Formation energy, net spin moment per atom and volume per atom across crystals of space group P-6

Using VASP 6.6.1 with PBE+U, we obtained the formation energy, net spin moment per atom and volume per atom of 17 crystals of space group P-6, listed in the table below. Mean atomic masses are taken from the formulas and do not depend on the calculations.

| crystal | mean atomic mass (u) | formation energy (eV/atom) | net moment per atom (μB) | volume per atom (Å³) |
|---|---|---|---|---|
| Gd2Ir12Sb7 | 165 | -0.14 | 0.671 | 19.01 |
| Eu2Os12As7 | 148 | 0.13 | 0.635 | 16.38 |
| Gd5Zn3Au9Si4 | 137 | -0.61 | 1.712 | 19.61 |
| Gd3Ga3CoPd2 | 106 | -0.69 | 2.429 | 19.72 |
| Gd5Ni9As4P3 | 81 | -0.84 | 1.680 | 15.96 |
| Gd2Ni12As7 | 73 | -0.52 | 0.000 | 13.94 |
| EuScCu12As7 | 71 | -0.20 | 0.331 | 15.91 |
| Eu2Ni12As4P3 | 67 | -0.54 | 0.004 | 13.65 |
| Eu2Fe12As4P3 | 65 | -0.37 | 0.127 | 13.60 |
| Eu2Ni9Cu3P7 | 59 | -0.57 | 0.002 | 13.16 |
| Eu2Co12Si7 | 58 | -0.43 | 0.541 | 12.88 |
| Eu2Mn12P7 | 56 | -0.57 | 0.197 | 13.18 |
| GdZrCo12P7 | 56 | -0.80 | 0.076 | 11.85 |
| BaCrInO4 | 53 | -2.34 | 0.143 | 13.46 |
| BaSr2Ni6O12 | 41 | -1.53 | 0.286 | 11.42 |
| BaCa2Fe6O12 | 35 | -2.15 | 0.000 | 11.47 |
| LiMnBO3 | 20 | -2.52 | 0.278 | 10.45 |

The volume per atom spans from 10.45 Å³ for LiMnBO3 to 19.72 Å³ for Gd3Ga3CoPd2. As the volume per atom grows, the mean atomic mass tends to grow with it, though not in every case. Compare BaCrInO4 and Eu2Co12Si7: the volume per atom is 13.46 Å³ for BaCrInO4 and 12.88 Å³ for Eu2Co12Si7, while the mean atomic mass is 53 u and 58 u. Against the tendency, the mean atomic mass of BaCrInO4 is lower. Crystals that contain oxygen (4 in the table) reach a mean volume per atom of 11.70 Å³, compared with 15.30 Å³ for the rest.